The table below lists the maximum gap near the Fermi level, change in volume per atom and substitution energy of 8 sulfur-doped crystals, which we calculate with PBEsol in the unnamed plane-wave code.

```
crystal	crystal structure	defect	max. gap near the Fermi level (eV)	change in volume (%)	substitution energy (eV)
AlCuSe2	I-42d	S-doped, cell of 32 atoms	0.983	-1.024	-0.44
PbTe	rock salt	S-doped, cell of 32 atoms	0.528	-0.986	-0.09
Cs2PtIBr3	Amm2	S-doped, cell of 28 atoms	1.013	-0.846	1.53
SiC	R3m	S-doped, cell of 70 atoms	1.870	1.420	3.22
Ca2Ta2O7	Fd-3m	S-doped, cell of 44 atoms	1.874	2.614	4.49
ScVO4	I4_1/amd	S-doped, cell of 36 atoms	1.930	3.180	3.97
InCuO2	R-3m	S-doped, cell of 28 atoms	0.435	3.577	2.28
MgSiN2	P3m1	S-doped, cell of 36 atoms	1.270	5.029	2.04
```

On the whole, the maximum gap near the Fermi level rises with the substitution energy, with some exceptions. S-doped InCuO2 and S-doped AlCuSe2 go against this tendency: S-doped InCuO2 has the higher substitution energy (2.28 eV against -0.44 eV), yet its maximum gap near the Fermi level is smaller (0.435 eV against 0.983 eV). The maximum gap near the Fermi level is largest for S-doped ScVO4, at 1.930 eV, and smallest for S-doped InCuO2, at 0.435 eV.